For 14 crystals of four elements, the Young's modulus and longitudinal speed of sound listed here come from calculations with PBEsol, carried out in the unnamed code.

```
crystal,structure,Young's modulus (GPa),longitudinal speed of sound (km/s)
Cs2GePbCl6,Fm-3m,32.1,3.33
GeSnPb2Se4,P4/mmm,83.3,3.72
Na4SeSO8,F222,54.0,4.85
Ga2CuPSe2,I-4m2,93.2,4.89
Al2Ga3InAs6,C222,96.6,4.94
Ca3Ag3AsP2,P3,114.1,5.00
TiNbPtRu,P4mm,215.8,5.35
In2SiGeO7,Cm,135.2,6.07
SrNb2PbO6,Fm-3m,160.9,6.09
Li2ScInO4,I-4m2,157.2,6.36
Na2GaCoO4,C2/m,214.5,7.06
MgMnC2O6,R-3,139.3,7.31
ZnAlGaO4,Imma,238.5,7.65
ScZnAlO4,Imma,221.3,8.01
```

As a rule, crystals with a higher longitudinal speed of sound here also have a higher Young's modulus, though the pattern is not without exceptions. The trend does not always hold. MgMnC2O6 has a higher longitudinal speed of sound than TiNbPtRu (7.31 km/s against 5.35 km/s), yet its Young's modulus is lower: 139.3 GPa compared with 215.8 GPa.